**Crystals of two elements: net spin moments per atom**

Below are 9 crystals of two elements. The columns give their net spin moments per atom. These values come from PBEsol calculations in VASP. Mean atomic mass is taken from the formula. It is not part of the computed results.

```
crystal          mean atomic mass (u)  net moment per atom (μB)
TiNi (I4/mmm)                   53.28                     0.009
Ni3Cu2 (I4/mmm)                 60.63                     0.187
TiN (WC type)                   30.94                     0.213
AlRu3 (Fm-3m)                   82.55                     0.311
MnP (Pnma)                      42.96                     0.617
MnB (Pnma)                      32.87                     0.874
Al2Co5 (R-3m)                   49.80                     0.887
VF2 (rutile)                    29.65                     1.000
Co6Ir (P-3m1)                   77.97                     1.384
```

Knowing the net spin moment per atom does not help to predict the mean atomic mass for these crystals. The largest net spin moment per atom belongs to Co6Ir, with 1.384 μB. The smallest belongs to TiNi, with 0.009 μB.